### Computed work function and density of states near the Fermi level of films with (110) faces

Tabulated are calculated work function and density of states near the Fermi level (PW91, SIESTA) for 16 films with (110) faces. Geometries come from an earlier relaxation with PBE.

```
crystal        crystal structure    film  work function (eV)  DOS within 0.2 eV of the Fermi level (states/eV per atom)
LaNiSi(110)               I4_1md   4.4 Å                 2.6                                                       0.89
HfSi2(110)                  Cmcm  14.3 Å                 3.0                                                       0.33
HfTiSi2(110)              P2_1/m  15.1 Å                 3.1                                                       0.57
Ti2CN(110)                P4/mmm   4.3 Å                 3.1                                                       0.39
HfCo(110)              CsCl type   4.5 Å                 3.5                                                       0.79
LiInCdNi(110)              F-43m   4.5 Å                 3.5                                                       0.64
ZrTiC2(110)               P4/mmm  15.9 Å                 3.9                                                       0.16
TiMoSi4(110)                F222   8.2 Å                 4.1                                                       0.52
WMoSi3Ge(110)               P4mm   9.2 Å                 4.2                                                       0.51
Mo(110)                      bcc   8.9 Å                 4.2                                                       0.99
Ta2NbRu3(110)             P4/mmm   6.5 Å                 4.3                                                       0.78
MnAlAu2(110)             Heusler   6.8 Å                 4.4                                                       0.49
MnCoNi2(110)                Pmmm   8.3 Å                 4.4                                                       1.05
AlPt(110)                  P2_13  10.4 Å                 4.5                                                       0.36
FeCoPd2(110)                Pmmm   4.4 Å                 4.8                                                       1.12
RuSi(110)              CsCl type   8.3 Å                 4.8                                                       0.42
```

Across the table, the density of states near the Fermi level gives little indication of the work function. The 3 crystals that contain hafnium have a mean work function of 3.2 eV, against 4.1 eV for the rest.